Crystals that contain arsenic and their elastic constant C33, elastic constant C44 and longitudinal speed of sound

Calculations with UPET at the PET-OMat-S level furnish the elastic constant C33, elastic constant C44 and longitudinal speed of sound of the 9 crystals that contain arsenic collected in the following table.

| crystal | C33 (GPa) | C44 (GPa) | longitudinal speed of sound (km/s) |
|---|---|---|---|
| Ga3As2N (I-4m2) | 117.93 | 57.5 | 5.1 |
| Al2AsP (R-3m) | 156.10 | 55.6 | 6.5 |
| YAlAs2 (P4/mmm) | 139.50 | 21.4 | 5.1 |
| Al3As2P (P3m1) | 145.76 | 37.1 | 6.3 |
| Li2TiCoAs2 (P-4m2) | 98.77 | 25.6 | 4.5 |
| Nb2AlAsS4 (P-3m1) | 235.53 | 20.5 | 5.5 |
| AlGa2SbAs2 (P3m1) | 114.46 | 29.6 | 4.6 |
| AlTlAsP (P3m1) | 114.11 | 24.5 | 4.1 |
| CsCu4As3 (P4/mmm) | 46.35 | 19.9 | 3.2 |

The longitudinal speed of sound and the elastic constant C33 broadly rise together: where the one is higher, the other is usually higher as well. The tendency does not hold for Al2AsP and Nb2AlAsS4. Although the longitudinal speed of sound of Al2AsP is higher (6.5 km/s as against 5.5 km/s), its elastic constant C33 of 156.10 GPa is lower than the 235.53 GPa of Nb2AlAsS4. A mean longitudinal speed of sound of 5.3 km/s is found for the 6 crystals that contain aluminium, and one of 4.3 km/s for the remaining crystals.